## Calculated maximum gap near the Fermi level and maximum atomic spin moment for a set of point defects in crystals that contain bromine

Here we give the maximum gap near the Fermi level and maximum atomic spin moment for 6 point defects in crystals that contain bromine. These are calculated values, obtained with LDA in VASP.

\begin{tabular}{lrrrr}
\hline
crystal & crystal structure & defect & max. gap near the Fermi level (eV) & max. spin moment of an atom (μB) \\
\hline
K2BrCl & R-3m & 14.3\% Se & 3.39 & 0.5 \\
TiBrCl & P4/nmm & Ti vacancy, cell of 23 atoms & 0.27 & 1.4 \\
Mg4I3Br5 & – & 16.7\% S, sheet & 3.54 & 0.4 \\
RbKIBr & R3m & Se-doped, cell of 28 atoms & 3.14 & 0.5 \\
Na4Br2O & I4/mmm & P-doped, cell of 35 atoms & 1.28 & 0.3 \\
RbBr & P4/mmm & Br interstitial, +1\% biaxial strain in the (001) plane, cell of 33 atoms & 2.13 & 0.3 \\
\hline
\end{tabular}

Across the table, the maximum atomic spin moment does not follow the maximum gap near the Fermi level in any obvious way.